The table below lists maximum shift of a host atom, defect formation energy and density of states near the Fermi level for 9 point defects in crystals that contain nitrogen, all calculated with PBEsol in the unnamed plane-wave code.

| crystal | crystal structure | defect | max. shift of a host atom (Å) | defect formation energy (eV) | DOS within 0.4 eV of the Fermi level (states/eV per atom) |
|---|---|---|---|---|---|
| InN | rock salt | F interstitial, cell of 33 atoms | 1.75 | 1.46 | 0.2 |
| Zr2Hf3N5 | R-3m | Hf vacancy (site 1 of 2), cell of 39 atoms | 0.10 | 3.25 | 0.3 |
| Hf2AlN | P6_3/mmc | N interstitial, cell of 33 atoms | 0.12 | -0.77 | 0.4 |
| TaMoN2 | P-3m1 | H interstitial, cell of 33 atoms | 0.07 | 1.78 | 0.4 |
| ZrHfTiN3 | Imm2 | Zr-on-Hf antisite, cell of 30 atoms | 0.03 | -0.02 | 0.4 |
| WMoN2 | Pmm2 | Mo vacancy (site 1 of 2), cell of 31 atoms | 0.08 | -0.50 | 0.5 |
| HfTiN | Cmmm | N vacancy (next to 2 Hf and 4 Ti), cell of 23 atoms | 0.09 | 4.40 | 0.6 |
| Ru2WN3 | P3m1 | W vacancy (site 2 of 2), cell of 47 atoms | 0.13 | 2.18 | 0.6 |
| ScCu2N2Cl | P-6m2 | Cl-on-N antisite, cell of 24 atoms | 0.44 | -1.87 | 0.7 |

The Cl-on-N antisite in ScCu2N2Cl has the highest density of states near the Fermi level here (0.7 states/eV per atom), and the F interstitial in InN the lowest (0.2 states/eV per atom). In this table, density of states near the Fermi level and defect formation energy don't appear to be related in any clear way.